Calculated mean nearest-neighbour distance and formation energy of crystals that contain indium

Below are the mean nearest-neighbour distance and formation energy of 8 crystals that contain indium. All values come from PBEsol calculations run in Quantum ESPRESSO.

```json
[
  {"crystal": "ScInCu2O4", "structure": "C2/m", "mean nearest-neighbour distance (Å)": 1.898, "formation energy (eV/atom)": -1.78},
  {"crystal": "AlGaIn2Sb4", "structure": "R3m", "mean nearest-neighbour distance (Å)": 2.696, "formation energy (eV/atom)": -0.08},
  {"crystal": "AlGa2In9N12", "structure": "P31m", "mean nearest-neighbour distance (Å)": 2.056, "formation energy (eV/atom)": -0.20},
  {"crystal": "AlIn4Sb3P2", "structure": "R3m", "mean nearest-neighbour distance (Å)": 2.644, "formation energy (eV/atom)": -0.08},
  {"crystal": "LiTa2InN4", "structure": "I-4m2", "mean nearest-neighbour distance (Å)": 2.173, "formation energy (eV/atom)": -0.73},
  {"crystal": "AlIn2Cu3O6", "structure": "C2/m", "mean nearest-neighbour distance (Å)": 1.893, "formation energy (eV/atom)": -1.45},
  {"crystal": "Sc2Al2InN5", "structure": "Imm2", "mean nearest-neighbour distance (Å)": 2.111, "formation energy (eV/atom)": -1.25},
  {"crystal": "In2AgN", "structure": "P4/mmm", "mean nearest-neighbour distance (Å)": 2.240, "formation energy (eV/atom)": 0.71}
]
```

There is a tendency for a larger mean nearest-neighbour distance to come with a higher formation energy, with some exceptions. One exception is AlGaIn2Sb4 compared with In2AgN: AlGaIn2Sb4 has the larger mean nearest-neighbour distance of the two (2.696 Å against 2.240 Å), yet its formation energy is lower (-0.08 eV/atom against 0.71 eV/atom). The formation energy is highest for In2AgN (0.71 eV/atom) and lowest for ScInCu2O4 (-1.78 eV/atom).